Band gaps of crystals that contain oxygen

Calculations with LDA in Quantum ESPRESSO give the band gaps for the 7 crystals that contain oxygen in the table below. Before these calculations, the structures were relaxed with a different method, r2SCAN. We include the mean atomic mass for reference. It comes from the chemical formula, not from the calculations.

```
crystal,structure,mean atomic mass (u),band gap (eV)
HfWO4,P4/nmm,71.1,0.000
Ba2HfNbO6,P4/mmm,64.2,0.000
ScInGeO,R-3m,62.1,0.000
In6WO12,R-3,56.0,1.940
AlInCd2O5,P6_3/mmc,49.6,0.212
SiGeSn2O8,Cmmm,38.8,1.478
YSc3Al2O9,P3m1,28.1,2.808
```

If we compare two crystals, the one with the higher mean atomic mass will in most cases have the smaller band gap. In6WO12 and AlInCd2O5 go against this. Although In6WO12 has the higher mean atomic mass of the two (56.0 u and 49.6 u), its band gap of 1.940 eV is larger than the 0.212 eV of AlInCd2O5.